Using VASP with PBEsol, the band gap and elastic constant C44 were calculated for 10 crystals that contain magnesium. The table shows the results.

\begin{tabular}{lrrr}
\hline
crystal & structure & band gap (eV) & C44 (GPa) \\
\hline
Mg5ZnO6 & P4/mmm & 2.8 & 132 \\
Rb2Mg2SbP & P4mm & 1.1 & 12 \\
Mg2Cd2HgS5 & R3m & 0.9 & 15 \\
Mg3Hg2Se5 & I-4m2 & 0.6 & 22 \\
Mg3HgTe2S2 & P3m1 & 0.5 & 12 \\
MgGeSnS3 & P3m1 & 0.2 & 50 \\
LiMgCdPd & F-43m & 0.0 & 53 \\
Mg4VN4 & P-43m & 0.0 & 74 \\
MgAg & R-3m & 0.0 & 25 \\
MgGa3 & Cu3Au type & 0.0 & 15 \\
\hline
\end{tabular}

For these crystals, the elastic constant C44 does not follow the band gap in any clear way.